The densities tabulated here were calculated for 7 crystals of space group P4/nmm. The calculations used PBE and were run in VASP 6.6.1. Unlike the other columns, the mean atomic mass is taken from the formula rather than from the calculations.

<table>
<tr><th>crystal</th><th>density (g/cm³)</th><th>mean atomic mass (u)</th></tr>
<tr><td>Si2As</td><td>4.3</td><td>43.70</td></tr>
<tr><td>CeTe2</td><td>7.0</td><td>131.77</td></tr>
<tr><td>NaTa</td><td>6.9</td><td>101.97</td></tr>
<tr><td>VSi2</td><td>4.3</td><td>35.70</td></tr>
<tr><td>SmNb</td><td>7.9</td><td>121.63</td></tr>
<tr><td>SiSb2</td><td>6.2</td><td>90.54</td></tr>
<tr><td>Si2B</td><td>3.2</td><td>22.33</td></tr>
</table>

Taken as a whole, the table suggests that a higher mean atomic mass usually accompanies a higher density. SmNb and CeTe2 illustrate an exception: the density of SmNb (7.9 g/cm³) is higher than that of CeTe2 (7.0 g/cm³), but the mean atomic mass of SmNb (121.63 u) is lower than that of CeTe2 (131.77 u).

CeTe2 has heavier atoms than SmNb, yet each occupies 31.1 Å³ on average against 25.6 Å³. This larger volume per atom accounts for its lower density. A mean density of 4.5 g/cm³ is found for the 4 crystals that contain silicon, and one of 7.3 g/cm³ for those that do not.